### Net spin moments per atom: values for crystals of space group R-3c

Listed here are 8 crystals of space group R-3c with their net spin moments per atom. The values were calculated with revTPSS, using VASP 6.6.1. Before these calculations, the structures were relaxed with PBEsol. Unlike the other columns, the mean atomic mass comes from the formula rather than from the calculations.

| crystal | mean atomic mass (u) | net moment per atom (μB) |
|---|---|---|
| Mn2S3 | 41 | 0.0 |
| Mn2Te3 | 99 | 0.0 |
| Mn2Se3 | 69 | 0.0 |
| FeSe3C | 61 | 0.3 |
| VBO3 | 22 | 0.4 |
| Fe2O3 | 32 | 0.4 |
| V2O3 | 30 | 0.5 |
| FeCO3 | 23 | 0.8 |

The net spin moment per atom and the mean atomic mass broadly move in opposite directions: where the former is larger, the latter is usually lower. One exception is V2O3: its net spin moment per atom of 0.5 μB is larger than the 0.4 μB of VBO3, but its mean atomic mass, 30 u, is higher than that of VBO3, 22 u. Splitting the table gives a mean net spin moment per atom of 0.0 μB for the 3 crystals that contain manganese and of 0.5 μB for all others.